The table lists the maximum zone-centre phonon frequency without LO shift, formation energy and volume per atom of 15 crystals that contain titanium, calculated with MACE-MPA-0 in MACE 0.3.16.

```
crystal,structure,"max. phonon at Γ, no LO shift (cm⁻¹)",formation energy (eV/atom),volume per atom (Å³)
Sr2TiRuO6,P4/mmm,632,-2.6021,12.44
Sr2TiPbO6,I4/m,704,-2.5510,13.71
TiAl2BiO6,R32,748,-2.4866,10.37
Ti2ZnCuO6,R3,760,-2.3018,10.59
TiGeO3,cubic perovskite,521,-2.0756,11.77
ZrTiCrN3,Imm2,497,-1.2574,10.19
TiMoN2,P4/mmm,424,-0.9837,9.79
HfTiC2,P4/mmm,609,-0.8902,11.57
K2TiSb2S6,P-3,299,-0.8556,26.70
Ti2SnPbS6,P4/mmm,394,-0.7338,21.24
Ti2SiGe,Pmn2_1,344,-0.6631,15.37
Ti2MnAl2FePd2,P-4m2,288,-0.5141,13.84
TiTaAl4,Imma,341,-0.3370,15.89
TiTaVC,R3m,579,-0.2871,13.92
TiCuPtMo9,P4mm,201,0.1119,15.55
```

TiCuPtMo9 has the highest formation energy, at 0.1119 eV/atom. Sr2TiRuO6 has the lowest, at -2.6021 eV/atom. Crystals with a higher formation energy mostly have a lower maximum zone-centre phonon frequency without LO shift. The tendency does not hold for TiTaVC and K2TiSb2S6. With a formation energy of -0.2871 eV/atom against -0.8556 eV/atom, TiTaVC still has a maximum zone-centre phonon frequency without LO shift of 579 cm⁻¹, which is higher than the 299 cm⁻¹ of K2TiSb2S6. Ti2ZnCuO6 and Sr2TiRuO6 form a further exception. Ti2ZnCuO6's formation energy is higher, at -2.3018 eV/atom against -2.6021 eV/atom, and still its maximum zone-centre phonon frequency without LO shift is higher: 760 cm⁻¹ against 632 cm⁻¹ for Sr2TiRuO6. The 5 crystals that contain oxygen have a mean formation energy of -2.4034 eV/atom, the others one of -0.6410 eV/atom.